Here we look at 9 crystals that contain nitrogen. Their Grüneisen parameter, estimated Vickers hardness, entropy at 298 K and heat capacity at 300 K were calculated with PET-OMAD-S in UPET and are given in the table.

```
crystal            Grüneisen parameter at 300 K  estimated Vickers hardness (GPa)  entropy at 298 K (J/(K·mol of atoms))  isobaric heat capacity at 300 K (J/(K·mol of atoms))
InB3N4 (P-43m)                              1.4                              23.6                                    9.6                                                 13.85
Ga2InN3 (P3m1)                              0.8                              11.3                                   19.2                                                 18.71
AlGa2N3 (I-4m2)                             0.8                              15.7                                   14.7                                                 17.14
BN (zinc blende)                            0.8                              50.9                                    3.6                                                  8.53
GaInN2 (Cm)                                 0.7                              10.7                                   20.2                                                 18.96
Al2InAs2N (I-4m2)                           0.7                               5.2                                   27.6                                                 21.86
AlGaIn2N4 (P-42m)                           0.7                              11.4                                   18.5                                                 18.32
In4As3N (P-43m)                             0.6                               4.4                                   35.5                                                 23.12
InAlN2 (I-42d)                              0.6                              11.2                                   17.1                                                 17.71
```

The order by heat capacity at 300 K and the order by entropy at 298 K are identical here, with no exception. In4As3N has the highest entropy at 298 K here, 35.5 J/(K·mol of atoms), while BN has the lowest entropy at 298 K, 3.6 J/(K·mol of atoms).